### Surface energy and density of states near the Fermi level of films with (110) faces that contain nitrogen: calculated values

The table lists the surface energy and density of states near the Fermi level of 9 films with (110) faces that contain nitrogen, calculated with PBEsol in GPAW 26.7.0.

```json
[
  {"crystal": "ZrHfNbN3(110)", "crystal structure": "I4mm", "film": "8.9 Å", "surface energy (J/m²)": 1.56, "DOS within 0.2 eV of the Fermi level (states/eV per atom)": 0.360},
  {"crystal": "Ti2CN(110)", "crystal structure": "P4/mmm", "film": "4.2 Å", "surface energy (J/m²)": 1.80, "DOS within 0.2 eV of the Fermi level (states/eV per atom)": 0.357},
  {"crystal": "HfTiNbN3(110)", "crystal structure": "I4mm", "film": "4.4 Å", "surface energy (J/m²)": 1.50, "DOS within 0.2 eV of the Fermi level (states/eV per atom)": 0.505},
  {"crystal": "LuTiN2(110)", "crystal structure": "P4/mmm", "film": "8.9 Å", "surface energy (J/m²)": 1.10, "DOS within 0.2 eV of the Fermi level (states/eV per atom)": 0.226},
  {"crystal": "ZrN(110)", "crystal structure": "rock salt", "film": "8.0 Å", "surface energy (J/m²)": 2.96, "DOS within 0.2 eV of the Fermi level (states/eV per atom)": 0.517},
  {"crystal": "HfTi2N3(110)", "crystal structure": "I4/mmm", "film": "6.5 Å", "surface energy (J/m²)": 1.51, "DOS within 0.2 eV of the Fermi level (states/eV per atom)": 0.364},
  {"crystal": "V2N(110)", "crystal structure": "I4_1/amd", "film": "5.6 Å", "surface energy (J/m²)": 3.07, "DOS within 0.2 eV of the Fermi level (states/eV per atom)": 1.059},
  {"crystal": "Ti2N(110)", "crystal structure": "I4_1/amd", "film": "4.4 Å", "surface energy (J/m²)": 2.99, "DOS within 0.2 eV of the Fermi level (states/eV per atom)": 1.248},
  {"crystal": "Hf3AlN(110)", "crystal structure": "Cmcm", "film": "9.5 Å", "surface energy (J/m²)": 2.47, "DOS within 0.2 eV of the Fermi level (states/eV per atom)": 0.843}
]
```

Crystals with a higher density of states near the Fermi level mostly showed a higher surface energy as well. The tendency did not hold for HfTiNbN3(110) compared with Ti2CN(110): with a higher density of states near the Fermi level (0.505 states/eV per atom against 0.357 states/eV per atom), HfTiNbN3(110) had a lower surface energy, 1.50 J/m² against 1.80 J/m². The extremes of the surface energy were 3.07 J/m² for V2N(110) and 1.10 J/m² for LuTiN2(110).